This table holds calculated band gap and effective electron mass for 8 crystals that contain selenium. The calculations used PBE and were run in SIESTA. Relaxation of the structures was done earlier with rev-vdW-DF2, not with the method used here. Mean atomic mass comes from the chemical formula, not from the calculations.

```
crystal     structure  band gap (eV)  mean atomic mass (u)  electron mass (mₑ)
Ge2SeS         P2_1/m          0.921                 64.07                 0.2
CrAgP2Se6          C2          0.538                 69.56                 0.9
Sn4SeS3            Pm          0.710                 81.25                 0.2
Mo2Te3Se         Pmm2          0.651                108.95                 0.6
WMo3Te6Se2       Pmm2          0.653                116.27                 0.7
WMoTe3Se         Pmm2          0.660                123.59                 0.6
W3MoTe6Se2       Pmm2          0.701                130.92                 0.6
W2Te3Se          Pmm2          0.703                138.24                 0.5
```

Crystals with a larger effective electron mass mostly have a smaller band gap. An exception: WMo3Te6Se2 has a larger effective electron mass than Mo2Te3Se (0.7 mₑ against 0.6 mₑ), yet its band gap of 0.653 eV is larger than the 0.651 eV of Mo2Te3Se.

Calculations of this kind do not show whether all of these crystals can be made. Some exist only on paper.